# Computed maximum zone-centre phonon frequency without LO shift and maximum atomic spin moment for crystals of three elements

For 6 crystals of three elements, the maximum zone-centre phonon frequency without LO shift and maximum atomic spin moment given below were obtained from LDA calculations carried out in CP2K 2026.2.

\begin{tabular}{lrr}
\hline
crystal & max. phonon at Γ, no LO shift (cm⁻¹) & max. spin moment of an atom (μB) \\
\hline
MnCoTe (half-Heusler) & 257 & 3.738 \\
CrBO3 (R-3c) & 1264 & 3.003 \\
Al2CoO4 (spinel) & 780 & 2.611 \\
VCdO3 (Cmmm) & 876 & 1.071 \\
InMoO4 (Cmmm) & 795 & 0.968 \\
Al2CoNi (P4/mmm) & 397 & 0.000 \\
\hline
\end{tabular}

With 3.738 μB, MnCoTe has the largest maximum atomic spin moment of all entries, whereas the maximum atomic spin moment of Al2CoNi, 0.000 μB, is the smallest. No clear relation between maximum atomic spin moment and maximum zone-centre phonon frequency without LO shift is apparent in this table.